This table gives calculated values of density of states near the Fermi level and Fermi velocity for 19 crystals of two elements. The calculations were done with PBEsol in FLEUR. A separate method, r2SCAN, was used to relax the crystal structures before these calculations were run. Only the mean atomic mass column was not calculated in this way: it is taken from the formula.

<table>
<tr><th>crystal</th><th>structure</th><th>DOS within 0.2 eV of the Fermi level (states/eV per atom)</th><th>mean atomic mass (u)</th><th>mean Fermi velocity (×10⁵ m/s)</th></tr>
<tr><td>CdCu</td><td>CsCl type</td><td>0.26</td><td>88</td><td>13.923</td></tr>
<tr><td>CdCu</td><td>P4/mmm</td><td>0.26</td><td>88</td><td>13.713</td></tr>
<tr><td>CuAg</td><td>P3m1</td><td>0.29</td><td>86</td><td>11.076</td></tr>
<tr><td>Al3Cu</td><td>C2/m</td><td>0.34</td><td>36</td><td>11.037</td></tr>
<tr><td>YSe</td><td>rock salt</td><td>0.51</td><td>84</td><td>8.378</td></tr>
<tr><td>InC</td><td>rock salt</td><td>0.52</td><td>63</td><td>7.794</td></tr>
<tr><td>LuAu</td><td>CsCl type</td><td>0.49</td><td>186</td><td>7.195</td></tr>
<tr><td>ZnTe</td><td>rock salt</td><td>0.50</td><td>96</td><td>6.462</td></tr>
<tr><td>LaSe</td><td>rock salt</td><td>0.64</td><td>109</td><td>6.394</td></tr>
<tr><td>LaIn3</td><td>Cu3Au type</td><td>0.54</td><td>121</td><td>5.897</td></tr>
<tr><td>CuW</td><td>R-3m</td><td>0.62</td><td>124</td><td>5.787</td></tr>
<tr><td>IrRu</td><td>WC type</td><td>0.89</td><td>147</td><td>5.489</td></tr>
<tr><td>TiMo</td><td>Cmmm</td><td>1.18</td><td>72</td><td>4.471</td></tr>
<tr><td>Pt2Rh</td><td>I4/mmm</td><td>1.93</td><td>164</td><td>3.611</td></tr>
<tr><td>PdPt2</td><td>I4/mmm</td><td>1.94</td><td>166</td><td>3.335</td></tr>
<tr><td>TiGe</td><td>NiAs type</td><td>0.52</td><td>60</td><td>3.233</td></tr>
<tr><td>ZrCu</td><td>Cmcm</td><td>0.97</td><td>77</td><td>2.391</td></tr>
<tr><td>TiH2</td><td>I4/mmm</td><td>0.40</td><td>17</td><td>2.336</td></tr>
<tr><td>MnN</td><td>zinc blende</td><td>0.61</td><td>34</td><td>1.402</td></tr>
</table>

Broadly speaking, where the density of states near the Fermi level is higher, the Fermi velocity is lower. Compared with TiH2, LaSe has the higher density of states near the Fermi level (0.64 states/eV per atom against 0.40 states/eV per atom), yet its Fermi velocity of 6.394 ×10⁵ m/s is higher than the 2.336 ×10⁵ m/s of TiH2.